Lattice parameter a and formation energy in crystals of space group Im-3m

The table lists lattice parameter a and formation energy for 6 crystals of space group Im-3m. All values were calculated with LDA in the unnamed plane-wave code.

\begin{tabular}{lrr}
\hline
crystal & a (Å) & formation energy (eV/atom) \\
\hline
Zr4Co7Ge6 & 7.716 & -0.7257 \\
Hf4Co7Ge6 & 7.675 & -0.6970 \\
Ti4Co7Ge6 & 7.488 & -0.6314 \\
V4Co7Ge6 & 7.401 & -0.2952 \\
Mg4Ag3Au & 6.457 & -0.3660 \\
Mg4AgAu3 & 6.441 & -0.5466 \\
\hline
\end{tabular}

Sorting by lattice parameter a brings out an inverse trend. A larger lattice parameter a generally means a lower formation energy. The tendency does not always hold. For V4Co7Ge6, the lattice parameter a is larger than for Mg4AgAu3 (7.401 Å against 6.441 Å), and still its formation energy is higher (-0.2952 eV/atom against -0.5466 eV/atom).